Defect formation energy, outward shift of the neighbours and maximum shift of a host atom of point defects in crystals that contain titanium

The table gives calculated defect formation energy, outward shift of the neighbours and maximum shift of a host atom for 15 point defects in crystals that contain titanium. The calculations were done in the unnamed code at the PBE level.

```
crystal     crystal structure                                             defect  defect formation energy (eV)  mean outward shift of neighbours (Å)  max. shift of a host atom (Å)
Ti2AlGa                  Pmmm                Al-on-Ti antisite, cell of 32 atoms                           0.4                                   0.0                           0.09
Ti8C5                    R-3m          C vacancy (site 3 of 3), cell of 25 atoms                          -0.1                                   0.1                           0.07
Ti3O                    P-31c                       Ti vacancy, cell of 47 atoms                           2.8                                   0.1                           0.09
ZrTi3Si4                   Pm  Zr-on-Ti antisite (site 2 of 3), cell of 32 atoms                          -0.1                                   0.1                           0.07
KLaTi2O6               P4/mmm                       La vacancy, cell of 39 atoms                          12.2                                   0.1                           0.12
BaTiO3                   P4mm                Ti-on-Ba antisite, cell of 40 atoms                           2.3                                   0.0                           0.19
Ti2AlNi2P                 R3m        Ti vacancy (10-fold site), cell of 23 atoms                           3.7                                   0.0                           0.34
Ti6CN5                   Cmmm         Ti vacancy (site 4 of 4), cell of 23 atoms                           4.5                                   0.1                           0.11
La4Ti3O12                 R-3         La vacancy (6-fold site), cell of 37 atoms                          12.2                                   0.2                           0.39
TiNbO4                P-42_1m                Ti-on-Nb antisite, cell of 24 atoms                          -1.6                                   0.0                           0.08
TiB                      Pnma                        B vacancy, cell of 31 atoms                           1.6                                   0.2                           0.18
Ti2IrMoSi4                 Pm                Ir-on-Mo antisite, cell of 32 atoms                          -0.5                                  -0.1                           0.20
Ba2SrTi3O9               P4mm          O vacancy (site 2 of 6), cell of 29 atoms                           5.1                                   0.4                           0.35
TiV3O8                     Cm   Ti-on-V antisite (6-fold site), cell of 36 atoms                          -1.9                                   0.0                           0.08
TiAlNi2               Heusler                       Ni vacancy, cell of 31 atoms                           1.3                                   0.0                           0.09
```

When we compare the maximum shift of a host atom with the defect formation energy, we see that a larger maximum shift of a host atom usually comes with a higher defect formation energy. This does not hold for the Ir-on-Mo antisite in Ti2IrMoSi4 and the Ti vacancy in Ti3O, though: the maximum shift of a host atom of the Ir-on-Mo antisite in Ti2IrMoSi4 is larger (0.20 Å compared with 0.09 Å), yet its defect formation energy is lower than that of the Ti vacancy in Ti3O (-0.5 eV compared with 2.8 eV).